For 13 crystals that contain oxygen, the elastic constant C33, density and longitudinal speed of sound were computed at the r2SCAN level in VASP and are listed here.

```
crystal             C33 (GPa)  density (g/cm³)  longitudinal speed of sound (km/s)
AlSbO4 (I-4)            37.15             3.09                               3.304
RuSbO3 (R3c)            45.83             7.51                               4.282
MoO3 (P4/nmm)           95.70             4.22                               7.137
Bi2TeO2 (I4/mmm)       108.12             9.41                               3.666
GeO2 (P3_221)          113.57             4.26                               4.297
Gd2O3 (P-4m2)          202.01             7.38                               4.851
TiO2 (I4_1/amd)        208.44             3.85                               8.541
NiO (R-3m)             323.55             6.88                               7.173
ZrTiPb2O6 (P4/mmm)     326.51             8.07                               6.152
SeO3 (R-3c)            370.57             5.52                               7.827
LaNbSiGeO8 (I-4m2)     458.97             5.15                               6.873
NiO (P4_2/mmc)         490.07             6.40                               6.785
SO3 (R-3c)             588.27             4.32                              10.865
```

In most cases, the crystals with the higher elastic constant C33 also showed the higher longitudinal speed of sound. NiO (P4_2/mmc) and TiO2 went against the tendency. The elastic constant C33 was higher for NiO (P4_2/mmc) (490.07 GPa) than for TiO2 (208.44 GPa), while the longitudinal speed of sound of NiO (P4_2/mmc) (6.785 km/s) was lower than that of TiO2 (8.541 km/s). The elastic constant C33 ranged from 37.15 GPa for AlSbO4 to 588.27 GPa for SO3.